# Crystals of two elements: mean nearest-neighbour distance and density

The numbers below are calculated, not measured: mean nearest-neighbour distance and density for 10 crystals of two elements, obtained with PET-OMAD-S in UPET 0.3.1. Only the mean atomic mass is not a result of the calculations, since it is just the formula weight divided by the number of atoms.

| crystal | structure | mean nearest-neighbour distance (Å) | mean atomic mass (u) | density (g/cm³) |
|---|---|---|---|---|
| Ag3Hg | Cu3Au type | 2.914 | 131.05 | 12.4 |
| Nb3In | Fm-3m | 2.876 | 98.38 | 8.9 |
| InTe | C2/m | 2.861 | 121.21 | 6.7 |
| Ti3W | R-3m | 2.739 | 81.86 | 8.6 |
| W6Mo | C2/m | 2.727 | 171.28 | 18.2 |
| TaV | P4/nmm | 2.647 | 115.95 | 12.5 |
| ZnS | NiAs type | 2.521 | 48.72 | 5.1 |
| Al2Se3 | P6_1 | 2.394 | 58.18 | 4.0 |
| SnO2 | fluorite | 2.202 | 50.24 | 7.6 |
| Ge5C3 | P3m1 | 2.040 | 49.90 | 5.6 |

Mean nearest-neighbour distance and mean atomic mass broadly move in the same direction in this set: a larger mean nearest-neighbour distance tends to come with a higher mean atomic mass. For Nb3In and W6Mo, the mean nearest-neighbour distance is 2.876 Å and 2.727 Å, and the mean atomic mass is 98.38 u and 171.28 u. Here the crystal with the larger mean nearest-neighbour distance has the lower mean atomic mass, against the tendency. Compare Ti3W and W6Mo. Their mean nearest-neighbour distance is almost equal, 2.739 Å and 2.727 Å, while the mean atomic mass is 81.86 u for Ti3W and 171.28 u for W6Mo.